Calculated Poisson's ratio and minimum optical phonon frequency of crystals that contain scandium

All Poisson's ratio and minimum optical phonon frequency values for the 15 crystals that contain scandium below were calculated in SevenNet at the SevenNet-0 level.

```
crystal             Poisson's ratio  min. optical phonon at Γ (cm⁻¹)
ScAl2RuO6 (R3)               0.3228                           153.80
ScAlIn2O6 (R3)               0.3123                           133.82
ScInO3 (R3c)                 0.3318                           128.13
YScAlInO6 (R3)               0.2961                           118.90
YSc2In2N5 (Imm2)             0.2887                           101.53
Sc2SnO5 (Cmcm)               0.3319                            97.98
ScAuO2 (R-3m)                0.3908                            93.72
Sc2AlGa2N5 (R3m)             0.3095                            81.02
La2ScGaO6 (P-6m2)            0.3505                            77.73
Ba2ScBiO6 (P4/mmm)           0.2415                            69.79
Sc3Al2InN6 (P3m1)            0.3401                            63.29
ScAlAg2O4 (P-3m1)            0.3615                            42.35
LuScAl2S6 (P2_1/c)           0.3143                            27.38
YScAl2As4 (I4/mmm)           0.3521                           -66.73
Sc4AlN5 (Immm)               0.2737                          -133.73
```

Of all the crystals in the table, ScAuO2 shows the highest Poisson's ratio (0.3908) and Ba2ScBiO6 the lowest (0.2415). Across these entries, the Poisson's ratio does not follow the minimum optical phonon frequency in any recognizable way.

In the phonon table, negative frequencies stand for imaginary modes, and their presence means that the structure is not stable in the form given here.